Results on transverse speed of sound and c-axis product of resistivity and mean free path for crystals of three elements

Below are the transverse speed of sound and c-axis product of resistivity and mean free path of 8 crystals of three elements. All values come from PBEsol calculations run in VASP.

<table>
<tr><th>crystal</th><th>transverse speed of sound (km/s)</th><th>c-axis product of resistivity and mean free path (×10⁻¹⁶ Ω m²)</th></tr>
<tr><td>InAg2Au (P3m1)</td><td>1.45</td><td>13.17</td></tr>
<tr><td>BaIr2P2 (I4/mmm)</td><td>2.37</td><td>13.84</td></tr>
<tr><td>Ti3Cu2Mo (P4/mmm)</td><td>2.52</td><td>13.36</td></tr>
<tr><td>TaNiGe (P6_3mc)</td><td>2.76</td><td>9.20</td></tr>
<tr><td>Hf3C2N (P-3m1)</td><td>3.92</td><td>22.71</td></tr>
<tr><td>TiNbN (P3m1)</td><td>4.08</td><td>24.11</td></tr>
<tr><td>Hf2TiC3 (I4/mmm)</td><td>4.19</td><td>29.36</td></tr>
<tr><td>Zr2HfC3 (I4/mmm)</td><td>4.49</td><td>32.36</td></tr>
</table>

The highest transverse speed of sound in the table belongs to Zr2HfC3, at 4.49 km/s, and the lowest to InAg2Au, at 1.45 km/s. As a rule, a higher transverse speed of sound goes along with a larger c-axis product of resistivity and mean free path in this table. For TaNiGe and BaIr2P2, things go the other way: TaNiGe leads in transverse speed of sound with 2.76 km/s against 2.37 km/s, but its c-axis product of resistivity and mean free path is smaller, at 9.20 ×10⁻¹⁶ Ω m² compared with 13.84 ×10⁻¹⁶ Ω m². The 3 crystals that contain carbon have a mean transverse speed of sound of 4.20 km/s, and the others one of 2.64 km/s.